The data cover 7 films with (110) faces. For each one the table gives the mean nearest-neighbour distance and surface energy. We calculated them with EAM, using LAMMPS.

| crystal | crystal structure | film | mean nearest-neighbour distance (Å) | surface energy (J/m²) |
|---|---|---|---|---|
| Fe5Ni4Pt(110) | Pmmm | 8.4 Å | 2.491 | 1.77 |
| V(110) | bcc | 10.6 Å | 2.590 | 2.12 |
| NiPdPt2(110) | Pmmm | 8.9 Å | 2.612 | 2.08 |
| ZrAlCu2(110) | Heusler | 8.7 Å | 2.670 | 1.64 |
| NiAg3(110) | P4/mmm | 8.0 Å | 2.671 | 1.06 |
| Pt(110) | fcc | 20.8 Å | 2.699 | 1.75 |
| Ag(110) | fcc | 5.7 Å | 2.823 | 0.76 |

V(110) has the highest surface energy in the table, 2.12 J/m². Ag(110) has the lowest surface energy, 0.76 J/m². Sorting by surface energy roughly reverses the order by mean nearest-neighbour distance. Crystals with a higher surface energy mostly have a smaller mean nearest-neighbour distance. One exception is V(110). It has a higher surface energy than Fe5Ni4Pt(110) (2.12 J/m² against 1.77 J/m²), but its mean nearest-neighbour distance is larger (2.590 Å against 2.491 Å). Of the crystals listed, 3 contain platinum. On average their surface energy is 1.87 J/m². The other crystals average 1.40 J/m².